# Volume per atom and band gap for a set of crystals of three elements

Calculations with RPBE in SIESTA provided the volume per atom and band gap of 9 crystals of three elements, which are summarized in the table below. The mean atomic mass listed in the table is not a calculated result. It follows directly from the chemical formula.

| crystal | mean atomic mass (u) | volume per atom (Å³) | band gap (eV) |
|---|---|---|---|
| Zr2AgPt (P4/mmm) | 121 | 20.002 | 0.00 |
| Pt4Si3Ge (Pm) | 117 | 16.140 | 0.00 |
| NiPtSi (Amm2) | 94 | 13.584 | 0.00 |
| PdPtSi2 (Pm) | 89 | 15.531 | 0.00 |
| HfWO5 (Pmn2_1) | 63 | 14.851 | 1.04 |
| AlIn2N3 (Cmc2_1) | 50 | 14.383 | 0.91 |
| AlGaO3 (R32) | 29 | 9.654 | 3.48 |
| CaTiO3 (I4/mcm) | 27 | 11.776 | 2.20 |
| CaCrO4 (I4_1/amd) | 26 | 14.704 | 2.35 |

If the table is split into the 4 crystals that contain oxygen and the remainder, the mean band gap is 2.27 eV in the first group and 0.18 eV in the second. There is a general tendency for the mean atomic mass to be lower in crystals whose band gap is larger. An exception is found in HfWO5 and AlIn2N3. The band gap is 1.04 eV for HfWO5 and 0.91 eV for AlIn2N3, so HfWO5 has the larger band gap, while its mean atomic mass, 63 u, is higher than that of AlIn2N3, 50 u.

The band gaps from RPBE are generally somewhat smaller than measured band gaps.